PBEsol+D3 calculations in SIESTA gave the density and effective hole mass listed here for 17 crystals of three elements.

```
crystal   structure  density (g/cm³)  hole mass (mₑ)
CaCO3          R-3c            2.771           2.304
BaSnF4       P4/nmm            5.539           2.277
CsPb2Cl5     I4/mcm            5.189           1.652
BaB2S4           Cc            3.389           1.251
CsPb2Br5     I4/mcm            6.079           1.248
MgPb3I8        P2/m            5.978           1.040
MgSn3O4        Amm2            5.463           0.873
CdPbI4         P3m1            6.244           0.864
Mg5Se2S3        R3m            2.610           0.713
MgZnI4         P2/m            5.243           0.676
MgGeN2       Pna2_1            4.367           0.567
Zn4S3O           Cm            4.550           0.398
LiGaTe2       I-42d            4.817           0.312
Ca4H7F        P-43m            2.032           0.287
InSbSe3         R3m            6.255           0.275
Al2GaAs3      I-4m2            4.214           0.186
In4Se3S        C2/m            5.409           0.124
```

At the top of the range in density stood InSbSe3 with 6.255 g/cm³, and at the bottom Ca4H7F with 2.032 g/cm³. Across these crystals, the density showed no clear dependence on the effective hole mass.